Calculated minimum direct gap, electron affinity and ionisation energy for films that contain arsenic

The following data cover 15 films that contain arsenic. For each, the table gives the minimum direct gap, electron affinity and ionisation energy, calculated with LDA in GPAW 26.7.0. The crystal structures were relaxed beforehand with PBEsol, a different method from the one used for the values here.

```
crystal           crystal structure                     film  minimum direct gap (eV)  electron affinity (eV)  ionisation energy (eV)
In2SbAs(010)                     Cm                   20.1 Å                      0.3                    4.44                   4.713
Al3SbAsP(010)                    Cm                    6.1 Å                      0.3                    5.30                   5.469
Al3InAs4(010)                    Cm                    6.1 Å                      0.4                    5.03                   5.361
Al3AsP2(11-20)                 P3m1                    5.9 Å                      0.4                    5.37                   5.653
Al2GaAs3(11-20)                P3m1                    6.0 Å                      0.4                    5.10                   5.340
AlGaAsN(11-20)                  R3m                    5.3 Å                      0.5                    4.53                   5.053
AlGa2As2P(010)                 Imm2                    5.9 Å                      0.6                    5.21                   5.516
CaLiGaAs2(11-20)               P3m1                    6.2 Å                      0.7                    3.90                   4.560
Al4SbAs3(10-10)                   –  14 Å, Sb at the surface                      0.8                    3.86                   4.484
AlInSbAs(11-20)                P3m1                   10.8 Å                      0.9                    4.19                   5.050
InAs(110)               zinc blende                    6.4 Å                      0.9                    4.66                   5.028
Ga3InSb2AsP(010)                 Cm                    8.4 Å                      1.2                    4.03                   4.928
Ga4InAs2P3(010)                  Cm                    7.9 Å                      1.3                    4.30                   5.336
Hg2AsI(11-20)                   R3m                    9.0 Å                      1.3                    4.11                   5.405
GaInAsN(11-20)                 P3m1                    3.8 Å                      2.0                    3.57                   5.476
```

As a rule, crystals with a larger electron affinity have a smaller minimum direct gap, though the tendency is not strict. AlGa2As2P(010) and In2SbAs(010) show an exception. The electron affinity is larger for AlGa2As2P(010) (5.21 eV, against 4.44 eV for In2SbAs(010)), yet the minimum direct gap of AlGa2As2P(010) is larger: 0.6 eV against 0.3 eV. For the 8 crystals that contain aluminium, the mean minimum direct gap comes to 0.5 eV. The remaining crystals give a mean of 1.1 eV.